Calculated maximum gap near the Fermi level and defect formation energy for potassium vacancies

The table below lists 16 potassium vacancies with their maximum gap near the Fermi level and defect formation energy, all calculated with PBEsol in VASP 6.6.1.

```
crystal    crystal structure                                      defect  max. gap near the Fermi level (eV)  defect formation energy (eV)
KAlF4                 P4/mbm                 K vacancy, cell of 23 atoms                               7.315                         6.511
KMgF3       cubic perovskite                 K vacancy, cell of 39 atoms                               7.230                         6.552
CsKF2                 P4/mmm                 K vacancy, cell of 31 atoms                               5.360                         4.781
KNaTiO3                 C2/c                 K vacancy, cell of 35 atoms                               3.635                         4.030
K3TaO8                 I-42m   K vacancy (4-fold site), cell of 23 atoms                               3.271                         4.030
K2PtF6                 P-3m1                 K vacancy, cell of 26 atoms                               2.600                         5.395
K2SnO3                  Pnma                 K vacancy, cell of 23 atoms                               2.387                         3.930
KNbO3                   Amm2                 K vacancy, cell of 29 atoms                               1.990                         4.549
KLaTi2O6                Amm2                 K vacancy, cell of 39 atoms                               1.898                         4.151
K2TaNbO6              P4/mmm                 K vacancy, cell of 29 atoms                               1.624                         4.442
K3TaNb2O9               P4mm   K vacancy (site 1 of 3), cell of 29 atoms                               1.595                         4.528
K3Ta2NbO9             P4/mmm   K vacancy (site 2 of 2), cell of 29 atoms                               1.497                         4.425
KLaZnH6                 P3m1                 K vacancy, cell of 53 atoms                               1.392                         1.998
KNaMg2As2               P4mm                 K vacancy, cell of 23 atoms                               1.026                         2.055
K4ZnAs2                 R-3m  K vacancy (10-fold site), cell of 27 atoms                               0.775                         1.771
K4NiPtH4              P4/mmm   K vacancy (5-fold site), cell of 29 atoms                               0.466                         1.005
```

The K vacancy in KMgF3 has the highest defect formation energy of the table, 6.552 eV. At the other end is the K vacancy in K4NiPtH4, with 1.005 eV. There is a general tendency for the maximum gap near the Fermi level to be larger in crystals whose defect formation energy is higher.

Not every pair follows this. Although the K vacancy in K3TaNb2O9 has a higher defect formation energy than the K vacancy in KNaTiO3 (4.528 eV against 4.030 eV), its maximum gap near the Fermi level is smaller (1.595 eV against 3.635 eV). Averaged over the 4 crystals that contain fluorine, the defect formation energy is 5.810 eV, compared with 3.409 eV for the remaining crystals. All defects considered here are neutral. Their energies are given for atoms exchanged with the pure elements.